For 18 crystals that contain lead, the table reports the mean nearest-neighbour distance and density. These are calculated values: MACE 0.3.16 was used with MACE-MPA-0 throughout. Please keep in mind that the mean atomic mass follows from the formula alone and did not come out of the calculations.

| crystal | mean nearest-neighbour distance (Å) | mean atomic mass (u) | density (g/cm³) |
|---|---|---|---|
| CuPb2O3 (Immm) | 2.19 | 87.7 | 9.31 |
| SrHf2PbO6 (P4_2/mcm) | 2.20 | 74.8 | 8.82 |
| Nb4ZnPbC2 (P-6m2) | 2.39 | 83.5 | 8.80 |
| ScTaPb2O6 (Imm2) | 2.08 | 73.6 | 8.62 |
| TiPb2O4 (I4/mmm) | 2.15 | 75.2 | 8.62 |
| Sn2Pb4P2O13 (Imm2) | 1.93 | 63.6 | 8.17 |
| NbAlPb2O6 (Pmm2) | 2.03 | 63.0 | 8.04 |
| SiPbC2 (P-4m2) | 2.03 | 64.8 | 7.45 |
| SnPb2Se2S (I4mm) | 3.00 | 120.5 | 7.04 |
| MgPb2TeSe2 (Imm2) | 2.92 | 120.7 | 6.90 |
| Ba2TiPbO6 (Amm2) | 2.15 | 62.6 | 6.80 |
| CaPbO3 (cubic perovskite) | 2.30 | 59.1 | 6.43 |
| Ba3Ti4PbO12 (I4mm) | 2.07 | 50.1 | 6.15 |
| Sn2PbS3 (P-3m1) | 2.94 | 90.1 | 5.80 |
| Si5Pb3 (Pmm2) | 2.51 | 95.3 | 5.75 |
| MgPbSeS (P4/mmm) | 2.89 | 85.6 | 5.73 |
| Si3Ge5Pb2 (I-4m2) | 2.49 | 86.2 | 5.67 |
| Si7Pb (R3m) | 2.40 | 50.5 | 3.70 |

The largest mean nearest-neighbour distance in the table belongs to SnPb2Se2S, at 3.00 Å. The smallest belongs to Sn2Pb4P2O13, at 1.93 Å. Looking at the mean atomic mass and the mean nearest-neighbour distance side by side, the two tend to rise together. Compare ScTaPb2O6 with Si7Pb. Although ScTaPb2O6 has the higher mean atomic mass (73.6 u, against 50.5 u for Si7Pb), its mean nearest-neighbour distance of 2.08 Å is smaller than the 2.40 Å of Si7Pb.